**Linear thermal expansion coefficient at 300 K, longitudinal speed of sound and elastic constant C11 of crystals of three elements**

Here we give the linear thermal expansion coefficient at 300 K, longitudinal speed of sound and elastic constant C11 of 16 crystals of three elements. The values come from PBEsol calculations in VASP 6.6.1.

```
crystal      structure  linear thermal expansion at 300 K (×10⁻⁶/K)  longitudinal speed of sound (km/s)  C11 (GPa)
ZnHgSe2          P-4m2                                         5.79                                3.48      87.21
GaIn2Sb3          P3m1                                         6.08                                3.66      78.12
ZnCd3Se4         P-43m                                         5.03                                3.77      69.81
In3SbAs2         I-4m2                                         5.22                                3.82      87.30
KBiS2             R-3m                                        18.84                                3.92      81.06
MgHgS2             R3m                                         3.27                                4.01      88.88
SiGeO4             I-4                                         5.93                                4.39      68.20
SnSO             P2_13                                         8.55                                4.77     134.27
LuBS3             R-3c                                         1.42                                4.92     132.65
Zn3CdS4          P-43m                                         6.05                                5.02      98.12
AlGa2As3         I-4m2                                         5.44                                5.15     133.87
NbCoSb    half-Heusler                                         8.55                                5.45     293.25
Al3As2P           P3m1                                         3.37                                6.34     140.16
MgTiO3             R-3                                         8.05                                8.69     331.33
TiNbN2           P-6m2                                         5.52                                8.94     557.46
ScAl3N4          Pm-3m                                         8.86                               11.05     428.65
```

Of all crystals here, TiNbN2 has the highest elastic constant C11. Its value is 557.46 GPa. The lowest elastic constant C11 belongs to SiGeO4, with 68.20 GPa. As a rule, the longitudinal speed of sound is higher where the elastic constant C11 is higher. The rule does not always hold. Among the departures from this tendency is ZnHgSe2. Its elastic constant C11 of 87.21 GPa exceeds the 68.20 GPa of SiGeO4, whereas its longitudinal speed of sound (3.48 km/s) is lower than the 4.39 km/s found for SiGeO4. The same happens with SnSO and Zn3CdS4. Here SnSO has the higher elastic constant C11 (134.27 GPa, while Zn3CdS4 has 98.12 GPa). Still, SnSO has the lower longitudinal speed of sound: 4.77 km/s against 5.02 km/s.